Point defects in crystals that contain germanium and their calculated gap between filled and empty levels and outward shift of the neighbours

What follows is a table of 11 point defects in crystals that contain germanium together with their gap between filled and empty levels and outward shift of the neighbours, each value calculated with PBEsol in VASP.

| crystal | crystal structure | defect | gap between filled and empty levels (eV) | mean outward shift of neighbours (Å) |
|---|---|---|---|---|
| HfSi3Ge2N8 | C2 | Si vacancy (site 1 of 2), cell of 27 atoms | 0.76 | −0.456 |
| SiGeSn2O8 | Immm | O vacancy (next to 1 Ge, 1 Si and 1 Sn), cell of 23 atoms | 1.60 | −0.179 |
| MgGeN2 | P3m1 | Ge-on-Mg antisite, cell of 36 atoms | 0.00 | −0.136 |
| Ge2Sb2Se5 | – | Se vacancy (next to 3 Ge and 3 Sb), sheet, cell of 35 atoms | 0.00 | −0.078 |
| Si3GeO8 | P2/m | Si-on-Ge antisite, cell of 48 atoms | 3.93 | −0.072 |
| Si5Ge | I-4m2 | Si-on-Ge antisite, cell of 30 atoms | 0.46 | −0.035 |
| SiGeO4 | P2_1/c | O vacancy (next to 2 Ge and 1 Si), cell of 35 atoms | 2.77 | −0.017 |
| Mg4SiGeO8 | P3m1 | Si-on-Mg antisite (site 2 of 2), cell of 28 atoms | 0.82 | 0.039 |
| Si2GeO6 | C2 | Ge-on-Si antisite, cell of 36 atoms | 4.43 | 0.113 |
| ZrGeO4 | I4_1/a | Ge vacancy, cell of 23 atoms | 0.25 | 0.175 |
| Zr3Ge3N8 | R3 | Ge vacancy, cell of 27 atoms | 0.11 | 0.297 |

For the 6 entries that contain oxygen, the gap between filled and empty levels averages 2.30 eV, compared with 0.27 eV for all other entries. No clear connection between the outward shift of the neighbours and the gap between filled and empty levels can be seen in these results.